Set: 10 crystals of space group R3m that contain sulfur. Quantities: volume per atom and minimum optical phonon frequency. Source: PBE calculations in the unnamed code. The column of mean atomic mass needs no calculation. The formula fixes it.

```
crystal	volume per atom (Å³)	mean atomic mass (u)	min. optical phonon at Γ (cm⁻¹)
AlCuSeS	20.959	50	55
Hg5Te2S3	30.721	135	14
Sn4SeS7	24.923	65	57
EuCdTeS	27.922	106	44
ZrAgS2	19.642	66	39
VAu3Se3S	27.320	114	29
MgZn2Cd2S5	23.035	54	35
Zr4SeS7	24.355	56	55
LiZrS2	18.261	41	153
Zn3Cd2Te2S3	26.159	77	25
```

A higher mean atomic mass usually goes with a lower minimum optical phonon frequency in this table. Sn4SeS7 goes against this. Its mean atomic mass is higher than that of MgZn2Cd2S5 (65 u against 54 u). Yet its minimum optical phonon frequency is higher (57 cm⁻¹ against 35 cm⁻¹).

Group 1: the 3 crystals that contain zirconium, mean minimum optical phonon frequency 82 cm⁻¹. Group 2: all others, mean minimum optical phonon frequency 37 cm⁻¹. Top of the range in minimum optical phonon frequency: LiZrS2, 153 cm⁻¹. Bottom: Hg5Te2S3, 14 cm⁻¹.